# Mean nearest-neighbour distance, density of states near the Fermi level and maximum atomic spin moment of films with (110) faces that contain nickel

Each row of the table is one of 11 films with (110) faces that contain nickel, and the columns give the mean nearest-neighbour distance, density of states near the Fermi level and maximum atomic spin moment. All values come from calculations with PBE, run in VASP.

| crystal | crystal structure | film | mean nearest-neighbour distance (Å) | DOS within 0.2 eV of the Fermi level (states/eV per atom) | max. spin moment of an atom (μB) |
|---|---|---|---|---|---|
| CoNi3B2(110) | Fmm2 | 7.3 Å | 2.031 | 0.900 | 1.12 |
| MnBeNi4Si2(110) | – | 8 Å, Be at the surface | 2.334 | 0.547 | 3.27 |
| Fe3Co2Ni(110) | P4/mmm | 4.1 Å | 2.370 | 0.698 | 2.93 |
| Fe2CoNi(110) | P4/mmm | 6.2 Å | 2.411 | 0.963 | 2.92 |
| NiCu(110) | C2/m | 7.2 Å | 2.415 | 1.206 | 0.55 |
| Ni(110) | – | 9 Å, Ni at the surface | 2.420 | 1.901 | 0.75 |
| CoNiCu(110) | I4mm | 5.3 Å | 2.446 | 1.217 | 1.87 |
| FeCoNi2(110) | Pmm2 | 6.1 Å | 2.448 | 1.096 | 2.87 |
| MnCoNiPd(110) | Pmm2 | 6.5 Å | 2.478 | 0.945 | 3.82 |
| Ni2AuIr(110) | Pmmm | 6.5 Å | 2.552 | 1.535 | 0.72 |
| NiPt(110) | – | 8 Å, Pt at the surface | 2.593 | 1.654 | 0.79 |

There is a tendency, with some exceptions, for the maximum atomic spin moment to be smaller in crystals where the density of states near the Fermi level is higher. Not every pair follows the trend. NiPt(110), whose density of states near the Fermi level is higher than that of NiCu(110) (1.654 states/eV per atom versus 1.206 states/eV per atom), has a maximum atomic spin moment of 0.79 μB, which is larger than the 0.55 μB found for NiCu(110). Another case is Fe2CoNi(110), whose density of states near the Fermi level of 0.963 states/eV per atom is higher than the 0.900 states/eV per atom of CoNi3B2(110), while its maximum atomic spin moment, 2.92 μB, is larger than the 1.12 μB of CoNi3B2(110). If the table is split into the 6 crystals that contain cobalt and the rest, the mean maximum atomic spin moment is 2.59 μB for the first group and 1.22 μB for the second.